### Calculated outward shift of the neighbours and defect formation energy for germanium vacancies

Calculations with SevenNet-0, performed in SevenNet 0.13.0, provide the outward shift of the neighbours and defect formation energy of the 12 germanium vacancies tabulated below.

<table>
<tr><th>crystal</th><th>crystal structure</th><th>defect</th><th>mean outward shift of neighbours (Å)</th><th>defect formation energy (eV)</th></tr>
<tr><td>GeO2</td><td>Pbcn</td><td>Ge vacancy, cell of 23 atoms</td><td>0.07</td><td>6.2</td></tr>
<tr><td>Nb3Ge</td><td>Pm-3n</td><td>Ge vacancy, cell of 31 atoms</td><td>0.02</td><td>3.5</td></tr>
<tr><td>GeP</td><td>–</td><td>Ge vacancy (site 2 of 3), sheet, cell of 35 atoms</td><td>-0.15</td><td>2.5</td></tr>
<tr><td>NiPd2RuGe2</td><td>P-4m2</td><td>Ge vacancy, cell of 23 atoms</td><td>-0.10</td><td>2.5</td></tr>
<tr><td>SiGe</td><td>R-3m</td><td>Ge vacancy, cell of 51 atoms</td><td>-0.31</td><td>2.2</td></tr>
<tr><td>Mg4SiGe</td><td>P4/mmm</td><td>Ge vacancy, cell of 23 atoms</td><td>-0.04</td><td>2.0</td></tr>
<tr><td>Ge7Sn</td><td>P-43m</td><td>Ge vacancy (next to 4 Ge), cell of 31 atoms</td><td>-0.34</td><td>1.0</td></tr>
<tr><td>SiGeSn2</td><td>P-4m2</td><td>Ge vacancy, +0.5% biaxial strain in the (001) plane, cell of 31 atoms</td><td>-0.41</td><td>0.9</td></tr>
<tr><td>SiGe3Sn2</td><td>P3m1</td><td>Ge vacancy (next to 1 Ge and 3 Si), cell of 23 atoms</td><td>-0.59</td><td>0.6</td></tr>
<tr><td>Si2Ge13Sn</td><td>P3m1</td><td>Ge vacancy (site 8 of 13), cell of 63 atoms</td><td>-0.40</td><td>0.6</td></tr>
<tr><td>Si4Ge7Sn</td><td>P3m1</td><td>Ge vacancy (site 2 of 7), cell of 35 atoms</td><td>-0.40</td><td>0.4</td></tr>
<tr><td>SiGe5Sn2</td><td>R3m</td><td>Ge vacancy (site 1 of 5), cell of 31 atoms</td><td>-0.55</td><td>-0.2</td></tr>
</table>

Among the entries, the Ge vacancy in GeO2 has the largest outward shift of the neighbours, at 0.07 Å, and the Ge vacancy in SiGe3Sn2 has the smallest outward shift of the neighbours, at -0.59 Å. Crystals with a larger outward shift of the neighbours tend to have a higher defect formation energy as well, although the relation is not strict. The trend does not hold for all pairs. The outward shift of the neighbours of the Ge vacancy in Mg4SiGe is larger than that of the Ge vacancy in GeP (-0.04 Å against -0.15 Å), but its defect formation energy is lower (2.0 eV against 2.5 eV). A comparison of group means shows that the 6 crystals that contain tin average -0.45 Å in outward shift of the neighbours, and the others -0.08 Å. Defect energies here refer to neutral defects, with the pure elements as the source and sink of exchanged atoms.